We calculated median optical transition energy and reflectance at 589 nm for 12 crystals of three elements. The method was r2SCAN (shifted to the G0W0@r2SCAN gap), and the program was VASP.

| crystal | median optical transition energy (eV) | reflectance at 589 nm (%) |
|---|---|---|
| CaWSe4 (I4_1/a) | 4.32 | 32.30 |
| CuBSe2 (I-42d) | 5.49 | 27.22 |
| MgGeP2 (I-42d) | 5.24 | 26.93 |
| CaWS4 (I4_1/a) | 5.40 | 23.43 |
| PbTiO3 (cubic perovskite) | 7.11 | 20.21 |
| PbZrO3 (cubic perovskite) | 6.62 | 19.21 |
| HfPbO3 (cubic perovskite) | 6.98 | 18.29 |
| Li3BiO4 (I-43m) | 9.59 | 11.31 |
| CaWO4 (I4_1/a) | 10.91 | 10.38 |
| Li3NbO4 (I-43m) | 11.08 | 10.09 |
| CsCdF3 (cubic perovskite) | 16.34 | 4.07 |
| RbCdF3 (cubic perovskite) | 17.99 | 3.17 |

Crystals with a higher reflectance at 589 nm mostly have a lower median optical transition energy. One exception involves CuBSe2 and MgGeP2. Of the two, CuBSe2 has the higher reflectance at 589 nm, 27.22 % to 26.93 %. Its median optical transition energy, at 5.49 eV, is higher than the 5.24 eV of MgGeP2.